### A look at crystals of space group Pm through their transverse speed of sound and lattice parameter b

Here are 15 crystals of space group Pm, each with its transverse speed of sound and lattice parameter b as calculated by PET-MAD-S 1.6+D3(BJ). The calculations were run in UPET 0.3.1.

```
crystal       transverse speed of sound (km/s)  b (Å)
Hg4Se3S                                  1.267   4.30
Bi2Sb2Te3Se3                             1.561   4.21
La2Br5Cl                                 1.828   4.52
In4TeS3                                  1.843   4.07
Mg2Cd2TeSeS2                             1.955   4.23
La2BrCl5                                 2.095   4.40
In10SbAsP8                               2.352   4.20
In4AsP3                                  2.391   4.18
Ba7SrZn4S12                              2.523   4.19
Y4AlGa3N8                                2.581   3.47
Ba5Sr3Zn4S12                             2.592   4.14
BaSr7Zn4S12                              2.789   4.05
TaSbO5                                   3.192   3.82
Ga4AsP3                                  3.262   3.86
Al4AsP3                                  4.110   3.89
```

The transverse speed of sound ranges from 1.267 km/s for Hg4Se3S up to 4.110 km/s for Al4AsP3. There is a general tendency in the table for a larger lattice parameter b to go along with a lower transverse speed of sound. The tendency does not hold everywhere. Compared with Bi2Sb2Te3Se3, La2BrCl5 has a larger lattice parameter b (4.40 Å against 4.21 Å) but a higher transverse speed of sound (2.095 km/s against 1.561 km/s). Along Al4AsP3 4.110 km/s, Ga4AsP3 3.262 km/s, In4AsP3 2.391 km/s, which differ only in one element taken from successive rows of the same group, the transverse speed of sound decreases throughout. On average, the transverse speed of sound is 1.594 km/s for the 3 crystals that contain selenium and 2.630 km/s for the remaining ones.